Calculated substitution energy and distance to the site's neighbours for point defects in crystals that contain selenium

The table lists substitution energy and distance to the site's neighbours for 12 point defects in crystals that contain selenium. All values were calculated with PBE+D3(BJ) in VASP 6.6.1.

| crystal | crystal structure | defect | substitution energy (eV) | mean distance to neighbours (Å) |
|---|---|---|---|---|
| TaWSe4 | P-6m2 | Sb-doped, +0.5% biaxial strain in the (0001) plane, cell of 24 atoms | 1.768 | 2.74 |
| ZrHf3Te3Se5 | Pm | Cl-doped, cell of 24 atoms | -0.544 | 2.69 |
| Ga4Te2SeS | P3m1 | P-doped, cell of 32 atoms | 1.316 | 2.39 |
| SnSeS | P3m1 | As-doped, cell of 27 atoms | 1.558 | 2.73 |
| WMo3Se5S3 | P3m1 | Cl-doped, cell of 36 atoms | 1.257 | 2.51 |
| Ga2TeSe | P-6m2 | P-doped, cell of 32 atoms | 0.725 | 2.33 |
| ZrTeSe | P-6m2 | Sb-doped, cell of 24 atoms | 1.811 | 2.89 |
| Sn2SeS3 | P3m1 | Cl-doped, cell of 24 atoms | -0.369 | 2.76 |
| HfSeS | P3m1 | Bi-doped, +1.5% biaxial strain in the (0001) plane, cell of 27 atoms | 3.373 | 2.96 |
| VWSe2S2 | P-6m2 | Sb-doped, cell of 24 atoms | 1.497 | 2.78 |
| TaMoSe4 | P-6m2 | W-doped, −0.75% biaxial strain in the (0001) plane, cell of 24 atoms | 0.354 | 2.54 |
| ZrHf2Se3S3 | P3m1 | Sb-doped, cell of 36 atoms | 3.164 | 2.90 |

At the top of the distance to the site's neighbours range is Bi-doped HfSeS, with 2.96 Å. At the bottom is P-doped Ga2TeSe, with 2.33 Å. Sorting by distance to the site's neighbours roughly sorts by substitution energy too. The crystals with a larger distance to the site's neighbours mostly show a higher substitution energy. Compare Cl-doped Sn2SeS3 with P-doped Ga4Te2SeS. The distance to the site's neighbours of Cl-doped Sn2SeS3 is larger, at 2.76 Å against 2.39 Å. The substitution energy of Cl-doped Sn2SeS3 is lower, at -0.369 eV against 1.316 eV. This breaks the trend. Another departure involves Cl-doped ZrHf3Te3Se5 and P-doped Ga2TeSe. With 2.69 Å, Cl-doped ZrHf3Te3Se5 exceeds the 2.33 Å of P-doped Ga2TeSe in distance to the site's neighbours. The substitution energy of Cl-doped ZrHf3Te3Se5 still does not follow. At -0.544 eV, it is lower than the 0.725 eV of P-doped Ga2TeSe. Defects are treated as neutral. The reference for exchanged atoms is the pure elements.